Calculations with MACE-MPA-0, run in MACE, supply the mean nearest-neighbour distance and surface energy of the 15 films that contain niobium in the table.

| crystal | crystal structure | film | mean nearest-neighbour distance (Å) | surface energy (J/m²) |
|---|---|---|---|---|
| NbWB2(010) | Amm2 | 9.6 Å | 2.0806 | 3.3 |
| NbMo2(10-10) | P-3m1 | 7.7 Å | 2.6057 | 3.0 |
| Nb3Mo4(001) | C2/m | 7.1 Å | 2.6975 | 2.8 |
| Ta2Nb2C3(11-20) | R3m | 7.8 Å | 2.1218 | 2.8 |
| Nb3B2(100) | P4/mbm | 12.4 Å | 2.1758 | 2.7 |
| NbAlRu2(110) | P4/mmm | 4.4 Å | 2.5704 | 2.1 |
| TaNbAl6(010) | C2/m | 9.6 Å | 2.6709 | 2.0 |
| HfNbN2(010) | C2/m | 7.7 Å | 2.1506 | 2.0 |
| LuNbO4(001) | P2_1 | 10.7 Å | 2.0260 | 2.0 |
| Ta2NbC3(001) | Cmcm | 4.4 Å | 2.1381 | 1.9 |
| Ti2NbAl3(10-10) | P-3m1 | 15.6 Å | 2.6618 | 1.7 |
| Ta2NbSi3Ge3(001) | C2 | 20.1 Å | 2.6380 | 1.6 |
| MgNb2S4(100) | Pnnm | 11.5 Å | 2.4651 | 1.2 |
| LiZrNbCu(010) | Pmm2 | 15.2 Å | 2.6448 | 1.2 |
| HfNbO4(001) | P2_1/c | 8.0 Å | 1.9747 | 1.0 |

The mean nearest-neighbour distance ranges from 1.9747 Å for HfNbO4(001) to 2.6975 Å for Nb3Mo4(001). The surface energy and the mean nearest-neighbour distance show no clear relation in this table.